Listed below are 7 crystals of space group R-3m together with their density and volume per atom. The values come from PBE calculations performed in VASP. Of the quantities listed, the mean atomic mass is the one determined by the formula and not by the calculations.

| crystal | density (g/cm³) | mean atomic mass (u) | volume per atom (Å³) |
|---|---|---|---|
| MoSi5 | 3.2 | 39.40 | 20.3 |
| PrBe3Si | 3.8 | 39.21 | 17.3 |
| Zr2Cl | 4.9 | 72.63 | 24.5 |
| Zn2S | 5.1 | 54.27 | 17.7 |
| InTe4 | 6.5 | 125.04 | 31.9 |
| Mn2Sn | 7.0 | 76.20 | 17.9 |
| Tl2Ru | 12.5 | 169.94 | 22.5 |

Of all entries, InTe4 shows the largest volume per atom (31.9 Å³). At the other end stands PrBe3Si, with 17.3 Å³. The mean atomic masses and volumes per atom broadly follow each other: where the mean atomic mass is higher, the volume per atom is mostly larger too. One departure concerns Zn2S and MoSi5. The mean atomic mass is 54.27 u for Zn2S and 39.40 u for MoSi5, while the volume per atom is 17.7 Å³ and 20.3 Å³ respectively, so the volume per atom of Zn2S is smaller despite the higher mean atomic mass.